### Table of mean nearest-neighbour distance, formation energy and density for crystals of space group Pmn2_1

Calculated quantities: mean nearest-neighbour distance, formation energy and density. Set: 13 crystals of space group Pmn2_1. Method: MACE-MPA-0. Program: MACE 0.3.16. Mean atomic masses are obtained from the formulas, not from the calculations.

| crystal | mean nearest-neighbour distance (Å) | mean atomic mass (u) | formation energy (eV/atom) | density (g/cm³) |
|---|---|---|---|---|
| CaMgB8 | 1.8631 | 15.09 | −0.14 | 2.677 |
| AlGaO3 | 1.7559 | 28.94 | −2.52 | 3.224 |
| Al2SbAs | 2.5208 | 62.66 | −0.30 | 3.955 |
| MnCu2GeS4 | 2.2963 | 47.86 | −0.43 | 4.100 |
| ZrSiO4 | 1.8765 | 30.55 | −2.96 | 4.810 |
| CuAgSb2S4 | 2.4088 | 67.90 | −0.21 | 4.881 |
| Ti2CoNiSi2 | 2.3963 | 44.92 | −0.85 | 5.659 |
| Ni2PI | 2.3364 | 68.81 | −0.18 | 6.022 |
| ZrVN | 2.0711 | 52.06 | −0.99 | 6.542 |
| FeNiB2 | 1.9447 | 34.04 | −0.29 | 7.145 |
| RuTeSe | 2.5405 | 102.55 | −0.37 | 8.053 |
| NiIrSi2 | 2.3629 | 76.77 | −0.62 | 9.482 |
| Pt2SiGe | 2.4745 | 122.72 | −0.59 | 12.770 |

Mean nearest-neighbour distance ranges from 1.7559 Å for AlGaO3 to 2.5405 Å for RuTeSe. The data show a tendency for a higher mean atomic mass to go with a larger mean nearest-neighbour distance. The tendency does not hold for NiIrSi2 compared with Al2SbAs. Although the mean atomic mass of NiIrSi2 is higher (76.77 u against 62.66 u), its mean nearest-neighbour distance, 2.3629 Å, is smaller than the 2.5208 Å of Al2SbAs. Another exception occurs for Ni2PI relative to Ti2CoNiSi2. Mean atomic mass: 68.81 u for Ni2PI, 44.92 u for Ti2CoNiSi2, so the mean atomic mass of Ni2PI is higher. Mean nearest-neighbour distance: 2.3364 Å for Ni2PI, 2.3963 Å for Ti2CoNiSi2, so the mean nearest-neighbour distance of Ni2PI is smaller.